For 9 point defects in crystals that contain aluminium we calculated the defect formation energy and maximum shift of a host atom with PET-OMat-S, running UPET, and the results are summarised below.

| crystal | crystal structure | defect | defect formation energy (eV) | max. shift of a host atom (Å) |
|---|---|---|---|---|
| Al4CoNiRu2 | R-3m | Co-on-Al antisite (14-fold site), cell of 32 atoms | 2.053 | 0.03 |
| AlInO3 | R3m | Al interstitial, cell of 36 atoms | 2.442 | 1.15 |
| GaAl3N4 | Pm | N vacancy (site 1 of 4), cell of 31 atoms | 4.133 | 0.14 |
| AlBSbAs | R3m | B-on-Al antisite, cell of 28 atoms | 1.299 | 0.26 |
| Al6SbAs3P2 | Cm | Sb-on-Al antisite (site 2 of 4), cell of 36 atoms | 2.254 | 0.32 |
| AlInSbAs | R3m | In-on-As antisite, cell of 28 atoms | 2.143 | 0.25 |
| CeAl2 | cubic Laves | Ce-on-Al antisite, cell of 24 atoms | 3.316 | 0.13 |
| AlAs | wurtzite | H interstitial, cell of 37 atoms | 1.276 | 0.46 |
| Al4Ga3As7 | R3m | Al-on-Ga antisite (site 1 of 3), cell of 42 atoms | -0.293 | 0.01 |

The maximum shift of a host atom ranges from 0.01 Å for the Al-on-Ga antisite in Al4Ga3As7 to 1.15 Å for the Al interstitial in AlInO3. We see no obvious link between maximum shift of a host atom and defect formation energy in this set. All defects are neutral, with energies given for atoms exchanged with the pure elements.